### Minimum optical phonon frequency, elastic constant C11 and maximum zone-centre phonon frequency without LO shift in a set of crystals of space group P3m1

We calculated the minimum optical phonon frequency, elastic constant C11 and maximum zone-centre phonon frequency without LO shift of 20 crystals of space group P3m1 with PET-OMat-S, using UPET 0.3.1. The results are summarized in the table.

```
crystal      min. optical phonon at Γ (cm⁻¹)  C11 (GPa)  max. phonon at Γ, no LO shift (cm⁻¹)
CuBiTe2                                 12.9      40.91                                 168.9
Ce2AsN                                  32.5      53.29                                 321.4
Mg4SiSn3As8                             17.3      67.02                                 388.5
InNiAu2Sn                               34.8      78.74                                 151.7
Mg4CdS5                                 25.7      80.69                                 385.7
GaTlAsP                                 38.7      82.97                                 283.0
CuAu2Sn                                 57.3      85.12                                 192.9
CuAuPdSn                                85.1      85.13                                 223.8
AlPbP                                   14.2      85.78                                 440.9
Mg3Zn2CdS6                              32.9      88.71                                 386.0
CuAuBiSb                                53.5      94.68                                 178.1
LaZnAuAs2                               48.3     121.23                                 183.9
Mg2ZnCdO4                               59.8     158.40                                 604.3
Si3C                                   158.5     165.59                                 685.9
Zn5CoO6                                 50.4     185.79                                 531.0
NiWMo                                   43.0     217.54                                 220.8
VSi2SnC2                                51.1     272.20                                 796.2
Ti3Cr3Al2C4                             68.9     315.47                                 660.3
Co3Ni2Ru                                77.2     345.68                                 284.4
Zr2TiMoN4                               94.6     405.73                                 542.0
```

On the whole, the elastic constant C11 and the minimum optical phonon frequency rise together: a higher elastic constant C11 mostly goes with a higher minimum optical phonon frequency. For NiWMo and CuAuPdSn, the relation is reversed. The elastic constant C11 of NiWMo is higher (217.54 GPa against 85.13 GPa), but its minimum optical phonon frequency is lower (43.0 cm⁻¹ against 85.1 cm⁻¹). On average, the elastic constant C11 is 251.09 GPa for the 3 crystals that contain carbon, and 133.97 GPa for the rest.